**Table of densities of states near the Fermi level for crystals that contain indium**

The table holds calculated densities of states near the Fermi level. It covers 16 crystals that contain indium. The calculations used r2SCAN in GPAW 26.7.0. The crystal structures were relaxed beforehand with a different method, PBE. Mean atomic mass comes from the chemical formula alone, not from the calculations.

```
crystal        structure  DOS within 0.2 eV of the Fermi level (states/eV per atom)  mean atomic mass (u)
LiIn2Ru          Heusler                                                      0.493                  84.4
YZnIn               Imma                                                      0.708                  89.7
CsInCl3         P6_3/mmc                                                      0.817                  70.8
BaScInSi2           Cmmm                                                      0.458                  70.7
NaInS             P4/mmm                                                      0.315                  56.6
InBAs2              P3m1                                                      0.125                  68.9
ScInCu2          Heusler                                                      0.355                  71.7
InTlSeS           P4/mmm                                                      0.472                 107.6
Li3In             I4/mmm                                                      0.361                  33.9
Zn4GaInOs2          R-3m                                                      0.470                 103.3
KInPt       half-Heusler                                                      0.462                 116.3
GaInSbP              R3m                                                      0.123                  84.3
InAgAu3             P3m1                                                      0.315                 162.7
VInHg2As4            I-4                                                      0.190                 108.3
InAuSe2             P3m1                                                      0.164                 117.4
InBBiAs              R3m                                                      0.047                 102.4
```

The density of states near the Fermi level ranges from 0.047 states/eV per atom for InBBiAs to 0.817 states/eV per atom for CsInCl3. There is no clear link between the density of states near the Fermi level and the mean atomic mass in these data. Split the table. The 3 crystals that contain arsenic average 0.121 states/eV per atom in density of states near the Fermi level. The others average 0.424 states/eV per atom. These calculations do not show whether all of these crystals can be made. Some exist only on paper.